## Calculated values of volume per atom, formation energy and density of states near the Fermi level, crystals of space group I4mm that contain bismuth

Values of volume per atom, formation energy and density of states near the Fermi level were calculated for 10 crystals of space group I4mm that contain bismuth using PBEsol in VASP 6.6.1 and are tabulated here.

```
crystal     volume per atom (Å³)  formation energy (eV/atom)  DOS within 0.2 eV of the Fermi level (states/eV per atom)
InCu2Au2Bi                18.513                       −0.06                                                       0.33
SrNi2BiP                  19.587                       −0.55                                                       0.78
KFe2BiAs                  21.326                       −0.09                                                       0.53
SrPt2BiP                  21.641                       −0.61                                                       0.50
SrPd2BiAs                 22.411                       −0.65                                                       0.41
LuInRh2Bi                 22.542                       −0.27                                                       0.44
SrAg2BiP                  23.327                       −0.36                                                       0.43
Ga4Bi3Sb                  25.256                        0.04                                                       0.28
Al4Bi3Sb                  27.488                        0.08                                                       0.19
In4Bi3Sb                  28.828                        0.00                                                       0.26
```

There is an inverse tendency: where the volume per atom is larger, the density of states near the Fermi level is usually lower. Compare SrPt2BiP and InCu2Au2Bi: the volume per atom is 21.641 Å³ for SrPt2BiP and 18.513 Å³ for InCu2Au2Bi, so SrPt2BiP has the larger volume per atom. Its density of states near the Fermi level is nevertheless higher, at 0.50 states/eV per atom against 0.33 states/eV per atom. For Al4Bi3Sb 27.488 Å³, Ga4Bi3Sb 25.256 Å³, In4Bi3Sb 28.828 Å³, where only one element changes down a group, the volume per atom neither rises nor falls consistently. At 28.828 Å³, the volume per atom of In4Bi3Sb is the largest in the set. The volume per atom of InCu2Au2Bi, 18.513 Å³, is the smallest.